Density of states near the Fermi level and work function of films that contain yttrium

The table lists density of states near the Fermi level and work function for 7 films that contain yttrium, calculated with PBEsol in SIESTA. All crystals were first relaxed with r2SCAN, and the calculations were then performed on the relaxed structures.

```
crystal       crystal structure    film  DOS within 0.2 eV of the Fermi level (states/eV per atom)  work function (eV)
YGe3(001)                  Cmcm   3.9 Å                                                      0.404               4.243
YGaPt(10-10)              P-62m  18.9 Å                                                      0.677               2.931
YScSb(100)               P4/nmm   6.4 Å                                                      1.408               2.863
YAg(110)              CsCl type   7.6 Å                                                      0.938               2.812
YNiC2(010)                 Amm2   6.7 Å                                                      0.545               4.063
YSc5N6(010)                Cmmm  13.6 Å                                                      0.021               3.616
YC2(001)                 I4/mmm   9.2 Å                                                      0.364               4.312
```

The work function ranges from 2.812 eV for YAg(110) to 4.312 eV for YC2(001). On the whole, density of states near the Fermi level and work function move in opposite directions here: where the density of states near the Fermi level is higher, the work function is mostly smaller. A departure from this pattern is seen for YGe3(001) and YSc5N6(010). Their densities of states near the Fermi level are 0.404 states/eV per atom and 0.021 states/eV per atom, so YGe3(001) has the higher density of states near the Fermi level, but the work functions are 4.243 eV and 3.616 eV, so the work function of YGe3(001) is larger.